Survey of density of states near the Fermi level, volume per atom and band gap across crystals that contain selenium

The following 11 crystals that contain selenium were calculated with PBEsol. The program was VASP. The table shows their density of states near the Fermi level, volume per atom and band gap.

\begin{tabular}{lrrr}
\hline
crystal & DOS within 0.2 eV of the Fermi level (states/eV per atom) & volume per atom (Å³) & band gap (eV) \\
\hline
NiSe (rock salt) & 0.7 & 14.728 & 0.0 \\
LiNiSeS (P3m1) & 0.6 & 15.256 & 0.0 \\
GaAgSeO (R3m) & 0.2 & 15.299 & 0.0 \\
NbFeSe2O2 (Cmmm) & 0.7 & 15.559 & 0.0 \\
TiNbSe4 (R-3m) & 0.8 & 18.879 & 0.0 \\
Ga2Se3 (C2/m) & 0.1 & 22.520 & 0.0 \\
Hg4TeSeS2 (Pmmm) & 0.5 & 22.862 & 0.0 \\
GeSe2 (rutile) & 0.5 & 23.219 & 0.0 \\
GaInSe3 (R32) & 0.1 & 23.370 & 0.0 \\
Cd2TeSe (R-3m) & 0.3 & 24.683 & 0.0 \\
La4Se3 (R-3m) & 1.0 & 29.974 & 0.0 \\
\hline
\end{tabular}

Among these crystals, the volume per atom of La4Se3 is largest, namely 29.974 Å³. That of NiSe is smallest, namely 14.728 Å³. Knowing the volume per atom of a crystal in this table does not tell us much about its density of states near the Fermi level. A similar volume per atom does not imply a similar density of states near the Fermi level. For GaAgSeO the values are 15.299 Å³ and 0.2 states/eV per atom. For NbFeSe2O2 they are 15.559 Å³ and 0.7 states/eV per atom.

The results say nothing about whether every crystal here can be made. Several may exist only on paper.